### Comparison of crystals that contain manganese by net spin moment per atom and density of states near the Fermi level

Below are the net spin moment per atom and density of states near the Fermi level of 6 crystals that contain manganese, obtained from PBE calculations in PySCF. Structural relaxation preceded these calculations and used PBEsol. The column of mean atomic mass is fixed by the composition and does not depend on the calculations.

| crystal | structure | net moment per atom (μB) | DOS within 0.2 eV of the Fermi level (states/eV per atom) | mean atomic mass (u) |
|---|---|---|---|---|
| TaMnSi | P-62m | 0.23 | 0.573 | 88 |
| YMn2Sb2 | P-3m1 | 0.00 | 0.574 | 88 |
| LuMn2Sb2 | P-3m1 | 0.00 | 0.595 | 106 |
| Mn4Te3Se | P-6m2 | 1.97 | 0.653 | 85 |
| Mn2CoO3 | P-3m1 | 1.91 | 0.724 | 36 |
| MnNi3 | Cu3Au type | 1.21 | 0.892 | 58 |

Crystals with a larger net spin moment per atom tend to have a lower mean atomic mass. One departure from this trend concerns Mn4Te3Se and Mn2CoO3. Although the net spin moment per atom of Mn4Te3Se is larger (1.97 μB versus 1.91 μB), its mean atomic mass is higher (85 u versus 36 u).